This table summarises the mean nearest-neighbour distance and electron affinity of 7 films that contain chlorine. The values are not measured but were calculated with PBEsol in GPAW.

```
crystal            crystal structure                               film  mean nearest-neighbour distance (Å)  electron affinity (eV)
GeSnPCl(11-20)                   R3m                              7.8 Å                                2.506                     4.2
Ge4Cl(0001)                        –  13 Å, H-capped, Cl at the surface                                2.339                     5.7
Rb2LiRhCl6(10-10)              P-3m1                             17.9 Å                                2.557                     3.6
AgCl(001)                  rock salt                              8.2 Å                                2.698                     4.4
RbK2Cl3(010)                    Immm                             12.7 Å                                3.131                     1.2
KFeCl3(001)                     Pnma                              7.1 Å                                2.514                     3.9
CsAgCl2(001)                    Cmcm                              5.5 Å                                2.729                     2.6
```

The electron affinity ranges from 1.2 eV for RbK2Cl3(010) to 5.7 eV for Ge4Cl(0001). Crystals with a larger mean nearest-neighbour distance tend, on the whole, to have a smaller electron affinity. AgCl(001) departs from this trend. Its mean nearest-neighbour distance is larger than that of KFeCl3(001) (2.698 Å against 2.514 Å), yet its electron affinity is larger (4.4 eV against 3.9 eV).